## Tabulated volume per atom and formation energy of crystals with the Heusler structure

Calculations with MACE-MPA-0 in MACE 0.3.16 provided the volume per atom and formation energy of 7 crystals with the Heusler structure, which are listed in the table below. Unlike the other columns, the mean atomic mass is obtained from the formula rather than from the calculations.

| crystal | volume per atom (Å³) | formation energy (eV/atom) | mean atomic mass (u) |
|---|---|---|---|
| GaCoRe2 | 13.629 | 0.3025 | 125 |
| TaRuGe2 | 15.562 | 0.0784 | 107 |
| TiFe2C | 9.428 | 0.4071 | 43 |
| TiNbRu2 | 15.276 | -0.4722 | 86 |
| LiNi2Sn | 13.464 | -0.2835 | 61 |
| CrAlRu2 | 13.485 | -0.3729 | 70 |
| Ga2RhRu | 13.926 | -0.5395 | 86 |

With 15.562 Å³, the volume per atom of TaRuGe2 is the largest in the table. That of TiFe2C, 9.428 Å³, is the smallest. Crystals with a larger volume per atom tend to have a higher mean atomic mass as well. The comparison of TiNbRu2 with GaCoRe2 departs from the trend: the volume per atom is 15.276 Å³ for TiNbRu2 and 13.629 Å³ for GaCoRe2, but the mean atomic mass is 86 u and 125 u, so TiNbRu2 has the lower value. Although the volume per atom of GaCoRe2 (13.629 Å³) is close to that of LiNi2Sn (13.464 Å³), their mean atomic mass differs clearly: 125 u against 61 u.